Calculation of lattice parameter a, heat capacity at 300 K and longitudinal speed of sound for crystals with the rock-salt structure

Below, 16 crystals with the rock-salt structure are listed together with their lattice parameter a, heat capacity at 300 K and longitudinal speed of sound, which were obtained from PET-OMAD-S calculations in UPET.

```
crystal	a (Å)	isobaric heat capacity at 300 K (J/(K·mol of atoms))	longitudinal speed of sound (km/s)
HfN	4.50	19.7	5.82
HfB	4.79	19.8	5.30
ScP	5.25	22.4	7.16
CdO	4.70	22.9	4.98
YP	5.60	23.2	6.13
CaS	5.63	23.4	6.55
BaO	5.51	24.3	4.50
ScBi	5.94	24.5	3.62
SrSe	6.20	24.9	4.05
LiI	5.90	25.2	3.10
SnSb	6.08	25.4	3.58
RbF	5.61	25.4	3.51
RbCl	6.54	25.8	3.10
TlBr	6.56	26.0	2.15
RbBr	6.84	26.3	2.51
RbI	7.29	26.5	2.20
```

Of all entries, ScP has the highest longitudinal speed of sound, at 7.16 km/s, while TlBr has the lowest, at 2.15 km/s. A tendency is seen for the longitudinal speed of sound to fall as the heat capacity at 300 K rises: a higher heat capacity at 300 K mostly goes with a lower longitudinal speed of sound. This tendency is not followed by CaS and HfB. Although CaS has the higher heat capacity at 300 K (23.4 J/(K·mol of atoms), compared with 19.8 J/(K·mol of atoms) for HfB), its longitudinal speed of sound of 6.55 km/s is higher than the 5.30 km/s of HfB. Among the crystals, 4 contain rubidium. Their mean longitudinal speed of sound is 2.83 km/s, against 4.75 km/s for the remainder. A steady fall of the longitudinal speed of sound is found down the group in the series RbF 3.51 km/s, RbCl 3.10 km/s, RbBr 2.51 km/s, RbI 2.20 km/s.